## Table: bulk modulus, shear modulus and mean nearest-neighbour distance of crystals that contain barium

Entries: 13 crystals that contain barium. Columns: bulk modulus, shear modulus and mean nearest-neighbour distance, as calculated with PET-MAD-S 1.6 in UPET.

```
crystal                    bulk modulus (GPa)  shear modulus (GPa)  mean nearest-neighbour distance (Å)
Ba2Ag2BiSb (P-6m2)                      38.02                26.82                                 3.11
Ba5Al9 (R-3m)                           38.25                27.74                                 3.02
BaLaAu10 (Pmmm)                         92.75                 8.07                                 2.87
BaCaCu2Si2 (Pmm2)                       57.67                25.59                                 2.64
Ba2Cu2CS (P-6m2)                        58.21                13.13                                 2.51
BaAlS2F (P4/mmm)                        82.42                56.24                                 2.41
Ba2ZnAsN (P2_1/m)                       46.43                25.66                                 2.35
Ba2Hf2H3N3 (P-4m2)                     105.10                66.70                                 2.26
BaTiO3 (cubic perovskite)              169.40               114.46                                 2.16
Ba2VSbN4 (P4mm)                        103.93                48.08                                 2.16
BaSrMgWO6 (F-43m)                      134.34                87.68                                 2.12
BaHfMoO6 (F-43m)                       183.46               103.41                                 2.04
BaSrSi2N4 (Cmc2_1)                     103.60                31.55                                 1.97
```

Of all entries, Ba2Ag2BiSb has the largest mean nearest-neighbour distance at 3.11 Å, while BaSrSi2N4 has the smallest at 1.97 Å. As a rule, though not without exceptions, a crystal with a higher bulk modulus has a smaller mean nearest-neighbour distance. The comparison between BaLaAu10 and Ba2ZnAsN breaks the pattern. The bulk modulus is 92.75 GPa for BaLaAu10 and 46.43 GPa for Ba2ZnAsN, but the mean nearest-neighbour distance of BaLaAu10, 2.87 Å, is larger than the 2.35 Å found for Ba2ZnAsN. A further exception: BaTiO3 has the higher bulk modulus (169.40 GPa against 103.60 GPa), yet its mean nearest-neighbour distance is larger than that of BaSrSi2N4 (2.16 Å against 1.97 Å). Some of these crystals exist only on paper, and the calculations do not tell which of them can be made.